I computed the surface energy and mean nearest-neighbour distance of 9 films with (11-20) faces that contain chlorine at the PET-MAD-S 1.6 level with UPET 0.3.1, and the table below summarizes the values.

<table>
<tr><th>crystal</th><th>crystal structure</th><th>film</th><th>surface energy (J/m²)</th><th>mean nearest-neighbour distance (Å)</th></tr>
<tr><td>Ca2ClF3(11-20)</td><td>R3m</td><td>3.9 Å</td><td>0.54</td><td>2.263</td></tr>
<tr><td>Sr2ClF3(11-20)</td><td>R3m</td><td>4.2 Å</td><td>0.50</td><td>2.408</td></tr>
<tr><td>Mg2AsCl(11-20)</td><td>R3m</td><td>8.7 Å</td><td>0.35</td><td>2.473</td></tr>
<tr><td>Na3YCl6(11-20)</td><td>R-3</td><td>7.0 Å</td><td>0.30</td><td>2.586</td></tr>
<tr><td>Sr2IBrCl2(11-20)</td><td>R3m</td><td>4.8 Å</td><td>0.24</td><td>2.906</td></tr>
<tr><td>LiCl(11-20)</td><td>wurtzite</td><td>7.9 Å</td><td>0.24</td><td>2.303</td></tr>
<tr><td>Na3I2Cl(11-20)</td><td>P-3m1</td><td>8.8 Å</td><td>0.24</td><td>2.904</td></tr>
<tr><td>Li2BrCl(11-20)</td><td>P3m1</td><td>16.0 Å</td><td>0.21</td><td>2.374</td></tr>
<tr><td>CuAgCl2(11-20)</td><td>P3m1</td><td>7.9 Å</td><td>0.06</td><td>2.292</td></tr>
</table>

Within this set, the mean nearest-neighbour distance and the surface energy vary without any evident connection.